## Table of densities of states near the Fermi level for crystals that contain iridium

Listed here are densities of states near the Fermi level for 11 crystals that contain iridium. The values were obtained from calculations with rSCAN in VASP 6.6.1. The crystal structures had been relaxed beforehand with r2SCAN. No calculation is involved in the mean atomic mass, which is fixed by the formula.

| crystal | structure | DOS within 0.2 eV of the Fermi level (states/eV per atom) | mean atomic mass (u) |
|---|---|---|---|
| PtIr7 | Cmmm | 0.98 | 192.6 |
| Ir5Ru | C2/m | 0.83 | 177.0 |
| TiIr3Ru3Mo | P4mm | 0.79 | 128.0 |
| Ir4SiGe3 | Pm | 0.49 | 126.9 |
| FeNi2Ir3Si3 | P3m1 | 0.48 | 92.7 |
| Al4Ir2Ru2Mo | P3m1 | 0.71 | 87.8 |
| Ba2IrO4 | I4/mmm | 0.52 | 75.8 |
| IrO2 | I4_1/amd | 0.60 | 74.7 |
| IrO2 | rutile | 0.49 | 74.7 |
| Ni3IrSi2Ge2 | Pm | 0.27 | 71.2 |
| Ni3IrSi4 | Pm | 0.25 | 60.1 |

Crystals with a higher density of states near the Fermi level mostly have a higher mean atomic mass as well. Not all crystals follow this pattern. For IrO2 (I4_1/amd), the density of states near the Fermi level is 0.60 states/eV per atom and thus higher than the 0.48 states/eV per atom of FeNi2Ir3Si3, while the mean atomic mass of IrO2 (I4_1/amd) (74.7 u) is lower than that of FeNi2Ir3Si3 (92.7 u). Averaged over the 3 crystals that contain nickel, the density of states near the Fermi level is 0.33 states/eV per atom. The remaining crystals average 0.68 states/eV per atom.